We consider 8 crystals that contain titanium. Their mean nearest-neighbour distance and density were calculated at the LDA level with SIESTA and are listed in the table. The mean atomic mass is given for reference and follows from the formula, not from the calculations.

| crystal | structure | mean nearest-neighbour distance (Å) | mean atomic mass (u) | density (g/cm³) |
|---|---|---|---|---|
| TiVW2N2 | C222_1 | 2.047 | 82.4 | 12.27 |
| TiCu4Ir | F-43m | 2.464 | 82.4 | 11.44 |
| Hf2Ti2CN3 | R3m | 2.161 | 63.3 | 10.16 |
| TiCoSiGe | Pmn2_1 | 2.377 | 51.9 | 6.63 |
| HfTi3O8 | Cmmm | 1.946 | 37.5 | 5.88 |
| BaSrTi2O6 | P4/mmm | 2.111 | 41.7 | 5.81 |
| TiSnSe4 | C2/m | 2.590 | 80.4 | 5.77 |
| TiVSi4 | Amm2 | 2.453 | 35.2 | 4.48 |

Of all entries, TiVW2N2 shows the highest density and TiVSi4 the lowest, at 12.27 g/cm³ and 4.48 g/cm³ respectively. Crystals with a higher density tend to have a higher mean atomic mass as well, although the trend is not strict.

Compared with TiSnSe4, TiCoSiGe has a higher density (6.63 g/cm³ versus 5.77 g/cm³) but a mean atomic mass that is lower (51.9 u versus 80.4 u), contrary to the general tendency. The lower density of TiSnSe4 compared with TiCoSiGe, despite its heavier atoms, follows from the volume per atom. Each atom in TiSnSe4 occupies 23.135 Å³, while in TiCoSiGe it occupies only 12.984 Å³, and since density is mean atomic mass over volume per atom, this outweighs the difference in mass.